**Computed volume per atom and minimum optical phonon frequency for crystals of space group I4/mcm**

The table covers 14 crystals of space group I4/mcm. Each row gives the volume per atom and minimum optical phonon frequency as calculated with PET-OMAD-S in UPET 0.3.1.

```
crystal   volume per atom (Å³)  min. optical phonon at Γ (cm⁻¹)
Ta2Co                     15.1                               96
NaHF2                      9.9                               88
Ti5AlSb2                  17.3                               78
NaInSe2                   24.6                               54
InS                       24.0                              −45
CuAg2                     15.3                               65
ZnSnTe2                   25.7                             −100
KBrF4                     17.8                               65
Ti2Ir                     16.4                               77
BaTe2                     37.3                              −31
MgPbS2                    21.1                              −59
InSe                      26.4                              −31
Sr5Ge3H                   27.8                               29
KInTe2                    33.3                               46
```

There is a tendency for the volume per atom to be smaller where the minimum optical phonon frequency is higher. KInTe2 has a higher minimum optical phonon frequency than MgPbS2 (46 cm⁻¹ vs. −59 cm⁻¹), yet the volume per atom of KInTe2 is larger: 33.3 Å³ vs. 21.1 Å³. The same happens with BaTe2 and ZnSnTe2. Although BaTe2 has the higher minimum optical phonon frequency, −31 cm⁻¹ against −100 cm⁻¹, its volume per atom of 37.3 Å³ is larger than that of ZnSnTe2, which is 25.7 Å³. The volume per atom ranges from 9.9 Å³ for NaHF2 up to 37.3 Å³ for BaTe2. Read the negative values in the phonon table as imaginary frequencies. An imaginary frequency tells you the structure is not stable in this form.